**A survey of point defects in crystals that contain bismuth: computed outward shift of the neighbours and maximum shift of a host atom**

For 12 point defects in crystals that contain bismuth, the outward shift of the neighbours and maximum shift of a host atom listed in the table are results of calculations carried out with MACE at the MACE-MPA-0 level.

```
crystal    crystal structure                                                                 defect  mean outward shift of neighbours (Å)  max. shift of a host atom (Å)
Al4BiAs3                P3m1                             Al vacancy (site 3 of 4), cell of 31 atoms                                 -0.52                          2.215
CrBiO3                   R32                                           Bi vacancy, cell of 29 atoms                                  0.11                          1.437
CdBiS2Br                C2/m                                           Bi vacancy, cell of 29 atoms                                  0.14                          0.998
GeBiSbTe4                  –                                    Sb vacancy, sheet, cell of 27 atoms                                 -0.07                          0.486
BiSbO4                  Cmmm                              O vacancy (2-fold site), cell of 23 atoms                                  0.10                          0.430
Y2BiO2                I4/mmm  Y vacancy, −0.75% biaxial strain in the (001) plane, cell of 24 atoms                                  0.22                          0.430
TiMoBi2O8                 C2                      Ti-on-Bi antisite (site 2 of 2), cell of 24 atoms                                 -0.12                          0.358
LuNiBi          half-Heusler                                    Lu-on-Ni antisite, cell of 24 atoms                                  0.20                          0.294
Sc2FeBiO6                 R3                      Bi-on-Sc antisite (site 1 of 2), cell of 40 atoms                                  0.17                          0.242
La2BiSb                 R-3m                                           Sb vacancy, cell of 27 atoms                                  0.15                          0.155
BiSbTe3                    –     Bi-on-Te antisite (next to 2 Bi and 1 Sb), sheet, cell of 20 atoms                                 -0.03                          0.117
SnBiSbTe4                  –                             Bi-on-Sb antisite, sheet, cell of 28 atoms                                  0.05                          0.090
```

The largest outward shift of the neighbours in the set belongs to the Y vacancy in Y2BiO2 (0.22 Å), and the smallest to the Al vacancy in Al4BiAs3 (-0.52 Å). The outward shifts of the neighbours do not follow the maximum shifts of a host atom in any recognisable way across these crystals.